Calculated bulk modulus and elastic constant C44 for crystals that contain nitrogen

The table lists bulk modulus and elastic constant C44 for 8 crystals that contain nitrogen. All values were calculated with PET-OMat-S in UPET.

| crystal | bulk modulus (GPa) | C44 (GPa) |
|---|---|---|
| Nb6CN2 (P-31m) | 232.03 | 115.2 |
| Ca3SiN (Pm-3m) | 55.01 | 38.6 |
| GaN (wurtzite) | 171.36 | 103.1 |
| InAlN2 (P4/mmm) | 186.89 | 165.3 |
| Hf4C3N (Pm-3m) | 246.10 | 169.3 |
| AlFe6PN2 (I-42m) | 162.51 | 60.7 |
| Hf2Ti2NbN5 (I4mm) | 261.07 | 85.2 |
| InCo6BiN2 (P4/mmm) | 165.48 | 59.8 |

No crystal in the table exceeds Hf2Ti2NbN5 in bulk modulus, at 261.07 GPa. None falls below Ca3SiN, at 55.01 GPa. Bulk modulus and elastic constant C44 go together, as a rule. A higher bulk modulus mostly comes with a higher elastic constant C44. Compare Hf2Ti2NbN5 with InAlN2. The bulk modulus is 261.07 GPa for Hf2Ti2NbN5 and 186.89 GPa for InAlN2. The elastic constant C44 is 85.2 GPa and 165.3 GPa. So Hf2Ti2NbN5 has the higher bulk modulus and yet the lower elastic constant C44.